Calculations with r2SCAN in the unnamed plane-wave code gave the work function and density of states near the Fermi level for 8 single layers, which are tabulated below. Structural relaxation had been performed beforehand with PBEsol.

| crystal | work function (eV) | DOS within 0.2 eV of the Fermi level (states/eV per atom) |
|---|---|---|
| NiCuO4 | 8.02 | 0.326 |
| CrNiS2Br2 | 5.73 | 0.309 |
| NbW2Se3S3 | 5.63 | 0.365 |
| TaW2Se3S3 | 5.56 | 0.348 |
| CoPd5Br2 | 5.26 | 0.805 |
| ZnPd5Br2 | 5.22 | 0.785 |
| VPd5Br2 | 5.05 | 0.595 |
| Zr2VWTe8 | 4.85 | 0.416 |

Of the crystals listed, NiCuO4 had the largest work function (8.02 eV) and Zr2VWTe8 the smallest (4.85 eV). In general, a larger work function went together with a lower density of states near the Fermi level, although not in every case. One deviation concerned CoPd5Br2 and Zr2VWTe8. Although CoPd5Br2 had the larger work function, with 5.26 eV against 4.85 eV, its density of states near the Fermi level (0.805 states/eV per atom) was higher than that of Zr2VWTe8 (0.416 states/eV per atom).